### Crystals that contain oxygen: mean nearest-neighbour distance, formation energy and density

Below are 17 crystals that contain oxygen. For each one the table gives the mean nearest-neighbour distance, formation energy and density, as calculated with MACE-MPA-0 in MACE.

| crystal | structure | mean nearest-neighbour distance (Å) | formation energy (eV/atom) | density (g/cm³) |
|---|---|---|---|---|
| InCd2SbO2 | I4/mmm | 2.377 | -0.655 | 7.3 |
| CaSn2PbO6 | P4/mmm | 2.204 | -1.873 | 7.1 |
| BaSrCuO3 | C2/m | 2.198 | -2.129 | 5.7 |
| ScTaPb2O6 | Fm-3m | 2.194 | -2.507 | 8.8 |
| MgZnO2 | C2/m | 2.130 | -2.135 | 5.1 |
| Ca2Ir2O5 | P4/mmm | 2.123 | -1.517 | 7.6 |
| CaZnCd2O4 | P1 | 2.108 | -1.686 | 5.1 |
| Ba3TaNbO8 | R3m | 2.054 | -3.060 | 5.6 |
| Lu2ScGaO6 | P-6m2 | 2.048 | -3.340 | 7.3 |
| ZrHf2GeO8 | P-4m2 | 2.008 | -3.030 | 8.0 |
| MgHfO3 | R3m | 2.007 | -3.007 | 5.9 |
| GaHO2 | R-3m | 2.000 | -0.775 | 5.3 |
| MgZn2O3 | I-4m2 | 1.997 | -1.963 | 4.6 |
| AuSn2PO6 | Pmm2 | 1.986 | -1.125 | 6.9 |
| LaTi2NbO7 | Cmcm | 1.976 | -3.032 | 5.2 |
| Zn4Si3GeO12 | R3 | 1.851 | -2.013 | 5.6 |
| GaPO4 | C222_1 | 1.594 | -2.309 | 2.9 |

For these crystals, formation energy and mean nearest-neighbour distance do not follow each other in any clear way.